Table of ionisation energy, minimum direct gap and electron affinity for films that contain indium

Listed are 7 films that contain indium. For each, ionisation energy, minimum direct gap and electron affinity were calculated with PBE+D3, using PySCF. Before the property calculations, each structure was relaxed with PBEsol.

```
crystal          crystal structure                    film  ionisation energy (eV)  minimum direct gap (eV)  electron affinity (eV)
LiInS2(11-20)                  R3m                   7.5 Å                    6.38                      2.5                   3.885
InP(110)                         –   8 Å, P at the surface                    5.31                      1.3                   3.975
InAs(110)                        –  9 Å, As at the surface                    4.90                      0.9                   4.000
GaInSb2(100)                Pmn2_1                   8.9 Å                    4.70                      1.2                   3.704
In3SbAs2(11-20)               P3m1                   8.8 Å                    4.67                      0.8                   3.862
In2SbAs(110)                     –  9 Å, Sb at the surface                    4.41                      0.7                   3.737
In2SbP(110)                      –  8 Å, Sb at the surface                    4.24                      0.7                   3.720
```

The data show a general tendency for ionisation energy to increase as minimum direct gap increases. The tendency does not hold for GaInSb2(100) compared with InAs(110). Although GaInSb2(100) has the larger minimum direct gap (1.2 eV, against 0.9 eV for InAs(110)), its ionisation energy of 4.70 eV is lower than the 4.90 eV of InAs(110). Ionisation energy: maximum 6.38 eV for LiInS2(11-20), minimum 4.24 eV for In2SbP(110). For the 4 entries that contain antimony, the mean ionisation energy is 4.50 eV. It is 5.53 eV for all other entries.